Numerical experiment: lattice parameter a and density of crystals with the rock-salt structure that contain arsenic

In this experiment 9 crystals with the rock-salt structure that contain arsenic were calculated with LDA in VASP, and their lattice parameter a and density are set out below. Only the mean atomic mass is not a computed value. It is given by the formula of each crystal.

```
crystal  a (Å)  mean atomic mass (u)  density (g/cm³)
ScAs     5.363                    60            5.162
FeAs     4.728                    65            8.219
SbAs     5.732                    98            6.931
InAs     5.606                    95            7.151
GaAs     5.262                    72            6.591
BAs      4.546                    43            6.063
YAs      5.702                    82            5.871
AsTe     5.814                   101            6.846
SnAs     5.674                    97            7.033
```

The mean atomic mass and the lattice parameter a broadly go together: crystals whose mean atomic mass is higher mostly have a larger lattice parameter a. The tendency fails for FeAs relative to ScAs: the mean atomic mass is higher for FeAs (65 u, as against 60 u), whereas the lattice parameter a is smaller (4.728 Å, as against 5.363 Å). Of the crystals in the table, AsTe has the largest lattice parameter a, at 5.814 Å, and BAs the smallest, at 4.546 Å. Volumes calculated with LDA tend to be a little smaller than measured ones, so the densities come out slightly high.